# Values of lattice parameter a and density in a set of crystals of space group Pmmm that contain oxygen

Below are PET-MAD-S 1.6 values of lattice parameter a and density for 7 crystals of space group Pmmm that contain oxygen, all calculated with UPET.

| crystal | a (Å) | density (g/cm³) |
|---|---|---|
| TiWO4 | 2.8428 | 7.550 |
| GeSn3O8 | 3.1322 | 6.741 |
| Si2GeSnO8 | 2.8627 | 5.586 |
| HfSn3O8 | 3.2064 | 7.513 |
| MoSnO4F2 | 3.8006 | 4.340 |
| Ta3WO8 | 2.8133 | 10.256 |
| Zr3GeO8 | 3.1714 | 5.450 |

Values of lattice parameter a range from 2.8133 Å for Ta3WO8 to 3.8006 Å for MoSnO4F2. Crystals with a higher density tend to have a smaller lattice parameter a. Exceptions exist. One is HfSn3O8, whose density of 7.513 g/cm³ is higher than the 5.586 g/cm³ of Si2GeSnO8, while its lattice parameter a of 3.2064 Å is larger than the 2.8627 Å of Si2GeSnO8.